Electron affinity, band gap and ionisation energy of films that contain phosphorus: calculated values

Listed below are 9 films that contain phosphorus with their electron affinity, band gap and ionisation energy, calculated in GPAW 26.7.0 at the PBE+D3(BJ) level. Structural relaxation was done in advance, with PBEsol.

| crystal | crystal structure | film | electron affinity (eV) | band gap (eV) | ionisation energy (eV) |
|---|---|---|---|---|---|
| Al2GaAs2P(11-20) | P3m1 | 4.0 Å | 3.71 | 1.887 | 5.59 |
| AlGaInP3(010) | Imm2 | 7.9 Å | 4.16 | 1.219 | 5.38 |
| InBP2(11-20) | R3m | 5.4 Å | 4.04 | 0.203 | 4.24 |
| GaTlAsP(11-20) | R3m | 6.2 Å | 4.57 | 0.454 | 5.03 |
| AlP(110) | zinc blende | 5.8 Å | 5.19 | 0.389 | 5.58 |
| BiP(11-20) | R3m | 6.1 Å | 4.03 | 0.379 | 4.41 |
| BP(10-10) | wurtzite | 8.3 Å | 4.44 | 0.678 | 5.12 |
| AlInAsP(11-20) | R3m | 4.1 Å | 3.48 | 1.947 | 5.43 |
| Al5AsP4(100) | I-4 | 13.1 Å | 4.67 | 0.419 | 5.08 |

The ionisation energy is highest for Al2GaAs2P(11-20), at 5.59 eV, and lowest for InBP2(11-20), at 4.24 eV. Crystals with a higher ionisation energy tend to have a larger band gap. The tendency does not hold for AlP(110) compared with BP(10-10). Although the ionisation energy of AlP(110) is higher, at 5.58 eV against 5.12 eV, its band gap of 0.389 eV is smaller than the 0.678 eV of BP(10-10). Al2GaAs2P(11-20) and AlP(110) have nearly the same ionisation energy (5.59 eV and 5.58 eV) but clearly different band gaps (1.887 eV and 0.389 eV). For the 5 crystals that contain aluminium, the mean ionisation energy is 5.41 eV. The remaining entries average 4.70 eV.